Defect formation energy and density of states near the Fermi level of point defects in crystals that contain titanium

The table lists the defect formation energy and density of states near the Fermi level of 9 point defects in crystals that contain titanium, as calculated with r2SCAN in GPAW 26.7.0.

```
crystal      crystal structure                                                       defect  defect formation energy (eV)  DOS within 0.4 eV of the Fermi level (states/eV per atom)
MgTi2O4                 spinel                                 Mg vacancy, cell of 27 atoms                         1.607                                                       0.49
TiS                    WC type                           Ti-on-S antisite, cell of 36 atoms                         3.110                                                       0.41
TiN                  rock salt                             N interstitial, cell of 33 atoms                         4.794                                                       0.38
TiC                  rock salt                                 Ti vacancy, cell of 31 atoms                         9.190                                                       0.23
Hf2TiC3                  P-3m1                             C interstitial, cell of 25 atoms                         3.247                                                       0.17
Ti                         fcc                             N interstitial, cell of 28 atoms                        -4.229                                                       1.42
Ti8C5                     R-3m                   Ti vacancy (4-fold site), cell of 25 atoms                         6.184                                                       0.56
Ti2TaNbAl12               Pmmm                   Al vacancy (site 6 of 6), cell of 31 atoms                         2.969                                                       0.42
TiAl3                     C2/m  Ti-on-Al antisite (next to 7 Al and 5 Ti), cell of 24 atoms                        -0.299                                                       0.62
```

The highest defect formation energy in the table is found for the Ti vacancy in TiC (9.190 eV), the lowest for the N interstitial in Ti (-4.229 eV). The density of states near the Fermi level mostly decreases as the defect formation energy increases. This does not hold for the Ti vacancy in Ti8C5 and the Ti-on-S antisite in TiS. The defect formation energy of the Ti vacancy in Ti8C5 is higher, 6.184 eV against 3.110 eV, while its density of states near the Fermi level is higher, 0.56 states/eV per atom against 0.41 states/eV per atom.